I calculated the Drude plasma energy and basal-plane product of resistivity and mean free path for 8 crystals of space group P-6m2 with r2SCAN, using VASP, and put the results in the table below.

| crystal | Drude plasma energy (eV) | basal-plane product of resistivity and mean free path (×10⁻¹⁶ Ω m²) |
|---|---|---|
| Ag2AuSn | 8.377 | 8.543 |
| HfTaCu2 | 4.572 | 8.879 |
| InCu2Ag | 7.833 | 8.934 |
| InCuAg2 | 7.571 | 11.106 |
| TaVC2 | 5.433 | 11.337 |
| TaNbGe2 | 4.516 | 14.175 |
| HfWC2 | 6.035 | 14.688 |
| ZrWC2 | 3.396 | 37.932 |

The Drude plasma energy and the basal-plane product of resistivity and mean free path tend to move in opposite directions here. Where the Drude plasma energy is higher, the basal-plane product of resistivity and mean free path is usually smaller. One exception is InCuAg2 compared with HfTaCu2: the Drude plasma energy of InCuAg2 is higher (7.571 eV against 4.572 eV), but its basal-plane product of resistivity and mean free path is larger, at 11.106 ×10⁻¹⁶ Ω m² against 8.879 ×10⁻¹⁶ Ω m².